Mean nearest-neighbour distance, minimum optical phonon frequency and elastic constant C33 of crystals that contain gallium

Here you will find calculated values of the mean nearest-neighbour distance, minimum optical phonon frequency and elastic constant C33 for 11 crystals that contain gallium. The calculations were done with PET-OMat-S in UPET 0.3.1.

| crystal | structure | mean nearest-neighbour distance (Å) | min. optical phonon at Γ (cm⁻¹) | C33 (GPa) |
|---|---|---|---|---|
| Al2GaIn3N6 | P31m | 1.98 | 126 | 304.8 |
| Ga3InBi2N6 | P31m | 2.06 | 67 | 179.9 |
| TaNbGa2N4 | P-6m2 | 2.15 | 93 | 566.0 |
| Mn4GaCo2Si | P-4m2 | 2.45 | 148 | 271.5 |
| GaInAsP | P3m1 | 2.46 | 50 | 128.3 |
| MgGa2Se4 | I-42m | 2.48 | 81 | 47.4 |
| NbGa2Ni9 | P4/mmm | 2.53 | 101 | 260.8 |
| Ga3InSb4 | R3m | 2.71 | 29 | 84.4 |
| Sc2Ga8Cu | P4/mmm | 2.72 | 65 | 120.4 |
| Al2Ga3In3Sb8 | P3m1 | 2.74 | 20 | 86.3 |
| Zr3Hf2Ga | P-6m2 | 3.06 | 41 | 185.2 |

TaNbGa2N4 has the highest elastic constant C33 in this set, 566.0 GPa, while MgGa2Se4 has the lowest, 47.4 GPa. As a general tendency, the elastic constant C33 is higher where the minimum optical phonon frequency is higher.

Not every pair follows the trend. MgGa2Se4, whose minimum optical phonon frequency is higher than that of Zr3Hf2Ga (81 cm⁻¹ versus 41 cm⁻¹), has an elastic constant C33 of 47.4 GPa, which is lower than the 185.2 GPa found for Zr3Hf2Ga. If the table is split into the 3 crystals that contain nitrogen and the rest, the mean elastic constant C33 is 350.2 GPa for the first group and 148.0 GPa for the second.